Worked example: density of states near the Fermi level and work function for films that contain silicon

This exercise uses calculated data for 8 films that contain silicon. The table gives density of states near the Fermi level and work function, obtained with r2SCAN+rVV10 in VASP 6.6.1. The geometries used here come from an earlier relaxation with PBEsol.

| crystal | crystal structure | film | DOS within 0.2 eV of the Fermi level (states/eV per atom) | work function (eV) |
|---|---|---|---|---|
| Pt2SiGe(100) | Pmma | 9.8 Å | 0.166 | 4.908 |
| Pt2Si(10-10) | P-62m | 11.2 Å | 0.246 | 5.234 |
| TiNiSi2(100) | Pmn2_1 | 7.6 Å | 0.416 | 4.394 |
| TiNbSi4(010) | P2_1/m | 5.4 Å | 0.452 | 4.633 |
| TaSi2(0001) | P6_422 | 4.4 Å | 0.546 | 4.396 |
| LuOs2Si2(100) | I4/mmm | 6.2 Å | 0.683 | 4.627 |
| NbSi2(0001) | P6_222 | 10.9 Å | 0.699 | 4.132 |
| ZrIr2MoSi2(010) | Pmc2_1 | 7.2 Å | 0.779 | 4.021 |

Compare any two crystals in the table. In most cases, the one with the larger work function has the lower density of states near the Fermi level. An exception to the trend: LuOs2Si2(100) has a larger work function than TiNiSi2(100) (4.627 eV against 4.394 eV), but a higher density of states near the Fermi level (0.683 states/eV per atom against 0.416 states/eV per atom). Of all the crystals, ZrIr2MoSi2(010) has the highest density of states near the Fermi level, with 0.779 states/eV per atom. At the other end stands Pt2SiGe(100), with 0.166 states/eV per atom.